### Table of band gaps for crystals with the zinc-blende structure that contain carbon

With PBE in Elk 10.4.9, we calculate the band gaps of 7 crystals with the zinc-blende structure that contain carbon and list them below. The structures come from an earlier relaxation with PBEsol. The column of mean atomic mass needs no calculation. We read it off the formula.

<table>
<tr><th>crystal</th><th>mean atomic mass (u)</th><th>band gap (eV)</th></tr>
<tr><td>SiC</td><td>20</td><td>1.4</td></tr>
<tr><td>TiC</td><td>30</td><td>0.4</td></tr>
<tr><td>GeC</td><td>42</td><td>1.6</td></tr>
<tr><td>NbC</td><td>52</td><td>0.0</td></tr>
<tr><td>MoC</td><td>54</td><td>0.0</td></tr>
<tr><td>HfC</td><td>95</td><td>0.3</td></tr>
<tr><td>TaC</td><td>96</td><td>0.0</td></tr>
</table>

On the whole, the crystals with the larger band gap have the lower mean atomic mass. The tendency fails for HfC against NbC: the band gap of HfC is larger (0.3 eV versus 0.0 eV), and still its mean atomic mass is higher (95 u versus 52 u).